Logged here are 18 crystals of three elements with their densities of states near the Fermi level, computed at the HSE06 level using VASP. The geometries used here come from an earlier relaxation with PBEsol. The mean atomic mass is not a calculated result. It follows directly from the formula.

| crystal | mean atomic mass (u) | DOS within 0.2 eV of the Fermi level (states/eV per atom) |
|---|---|---|
| AuSnBi (P3m1) | 174.9 | 0.40 |
| BiSbTe3 (C2/m) | 142.7 | 0.04 |
| CaMn2Bi2 (P-3m1) | 113.6 | 0.18 |
| MgAuAs (P6_3mc) | 98.7 | 0.09 |
| Ru3WGe4 (R3) | 97.2 | 0.34 |
| Co2NiIr (P4/mmm) | 92.2 | 0.36 |
| Cu3BiSe4 (C2/m) | 89.4 | 0.29 |
| Ru3MoGe4 (R3) | 86.2 | 0.39 |
| LuGa5Co (P4/mmm) | 83.2 | 0.21 |
| DyGa5Co (P4/mmm) | 81.4 | 0.20 |
| MnRu3Ge4 (R3) | 81.1 | 0.18 |
| CaMn2Sb2 (P-3m1) | 78.7 | 0.31 |
| Pd2SiGe (P2_1) | 78.4 | 0.22 |
| YGa5Co (P4/mmm) | 70.9 | 0.20 |
| Li3BiSe4 (Cmmm) | 68.2 | 0.17 |
| Ti3FeS6 (R-3) | 39.2 | 0.26 |
| Ti3MnS6 (R-3) | 39.1 | 0.21 |
| HgGeH6 (Fm-3m) | 34.9 | 0.11 |

Sorting by density of states near the Fermi level does not bring the mean atomic mass into any recognisable order here. For density of states near the Fermi level, the extremes are AuSnBi at 0.40 states/eV per atom and BiSbTe3 at 0.04 states/eV per atom, the former being the highest and the latter the lowest in the set.